Computed volume per atom, elastic constant C13, maximum zone-centre phonon frequency without LO shift and Poisson's ratio of crystals of four elements

Below are the volume per atom, elastic constant C13, maximum zone-centre phonon frequency without LO shift and Poisson's ratio of 9 crystals of four elements, all calculated with MACE-MPA-0 using MACE.

| crystal | volume per atom (Å³) | C13 (GPa) | max. phonon at Γ, no LO shift (cm⁻¹) | Poisson's ratio |
|---|---|---|---|---|
| TiCo3Ir3Mo (P-4m2) | 13.3 | 198.6 | 252.2 | 0.28 |
| Ti3Al2W3C4 (P3m1) | 12.3 | 157.8 | 699.1 | 0.27 |
| La2AlGaO6 (P4/mmm) | 11.5 | 133.2 | 649.5 | 0.27 |
| KLaSn2O6 (P4/mmm) | 13.8 | 91.0 | 704.5 | 0.27 |
| Si6GePb2C7 (P3m1) | 13.6 | 66.1 | 835.5 | 0.39 |
| In4SbP2N (R3m) | 25.8 | 48.0 | 516.4 | 0.36 |
| Zn6TeSe3S2 (P3m1) | 23.5 | 33.1 | 296.1 | 0.31 |
| GaBiSbAs (R3m) | 25.7 | 32.9 | 126.3 | 0.35 |
| Li2Ga2CdSn (R3m) | 21.6 | 22.5 | 260.5 | 0.29 |

Where the volume per atom is larger, the elastic constant C13 is mostly lower. In4SbP2N does not follow this: its volume per atom is larger than that of Li2Ga2CdSn (25.8 Å³ against 21.6 Å³), yet its elastic constant C13 is higher (48.0 GPa against 22.5 GPa). Comparing TiCo3Ir3Mo with La2AlGaO6 gives another exception, since for TiCo3Ir3Mo a larger volume per atom (13.3 Å³ against 11.5 Å³) comes together with an elastic constant C13 that is higher (198.6 GPa against 133.2 GPa).